This table contains 10 crystals that contain aluminium with their band gaps, calculated with evGW0@PBEsol in VASP 6.6.1. All structures had been relaxed beforehand using HSE06. The column for mean atomic mass is computed from the formula alone. Not all of these crystals are necessarily makeable. The calculations do not address this, and some crystals exist only on paper.

```json
[
  {"crystal": "AlCuTe2", "structure": "I-42d", "band gap (eV)": 2.15, "mean atomic mass (u)": 86.4},
  {"crystal": "Al2CuAuSe4", "structure": "I-4", "band gap (eV)": 1.52, "mean atomic mass (u)": 78.8},
  {"crystal": "LaAlAu2O4", "structure": "C2/m", "band gap (eV)": 2.28, "mean atomic mass (u)": 78.0},
  {"crystal": "AlInAs2", "structure": "P3m1", "band gap (eV)": 1.10, "mean atomic mass (u)": 72.9},
  {"crystal": "AlCuSe2", "structure": "I-42d", "band gap (eV)": 2.08, "mean atomic mass (u)": 62.1},
  {"crystal": "GaAlAs2", "structure": "P3m1", "band gap (eV)": 1.72, "mean atomic mass (u)": 61.6},
  {"crystal": "AlAgO2", "structure": "P6_3/mmc", "band gap (eV)": 2.91, "mean atomic mass (u)": 41.7},
  {"crystal": "YScAlInN4", "structure": "P2/m", "band gap (eV)": 2.61, "mean atomic mass (u)": 41.5},
  {"crystal": "NbAlO4", "structure": "C2/m", "band gap (eV)": 6.21, "mean atomic mass (u)": 30.6},
  {"crystal": "Al3B3SbP2N3", "structure": "P31m", "band gap (eV)": 1.41, "mean atomic mass (u)": 28.3}
]
```

Band gap: maximum 6.21 eV for NbAlO4, minimum 1.10 eV for AlInAs2. Mean atomic mass and band gap show no clear relation in this table. For the 3 entries that contain oxygen, the mean band gap is 3.80 eV. It is 1.80 eV for all other entries.